**Table of minimum direct gap and surface energy for films that contain aluminium**

Below are the minimum direct gap and surface energy of 16 films that contain aluminium. All values were calculated with PBEsol using the unnamed plane-wave code.

| crystal | crystal structure | film | minimum direct gap (eV) | surface energy (J/m²) |
|---|---|---|---|---|
| AlGaO3(010) | Cc | 5.6 Å | 3.174 | 1.097 |
| AlAsN2O(010) | Cc | 11.6 Å | 2.188 | 1.555 |
| AlIn4As2P3(11-20) | R3m | 8.3 Å | 1.289 | 0.603 |
| AlGaInP3(010) | Imm2 | 7.9 Å | 1.504 | 0.832 |
| SrAlGaSe4(101) | P4/nbm | 7.2 Å | 1.938 | 0.628 |
| Al2SiGeO7(010) | Cm | 7.8 Å | 2.962 | 1.675 |
| Cs3AlF6(110) | Fm-3m | 13.0 Å | 5.165 | 0.230 |
| Al2TeC(11-20) | R3m | 9.1 Å | 0.585 | 0.526 |
| Al4Sb3As(11-20) | R3m | 4.3 Å | 1.625 | 0.534 |
| LaAlO3(11-20) | R-3c | 5.4 Å | 3.753 | 1.288 |
| ScAlIn2N4(010) | Cm | 6.8 Å | 1.418 | 1.542 |
| Sc4AlN5(010) | Immm | 6.6 Å | 0.376 | 1.272 |
| AlGaInAs3(110) | C222_1 | 16.5 Å | 0.378 | 1.135 |
| Al2In3As5(11-20) | R3m | 6.3 Å | 0.562 | 0.645 |
| Al5SbAs3P(11-20) | R3m | 8.1 Å | 1.135 | 0.720 |
| Al3In2P5(100) | Imm2 | 4.0 Å | 1.975 | 0.705 |

At the top end of the surface energy column is Al2SiGeO7(010) (1.675 J/m²), and at the bottom end is Cs3AlF6(110) (0.230 J/m²). Put side by side, the minimum direct gap and surface energy values show no clear pattern. Splitting the table, we find a mean surface energy of 1.456 J/m² for the 3 crystals that contain nitrogen and 0.817 J/m² for the others.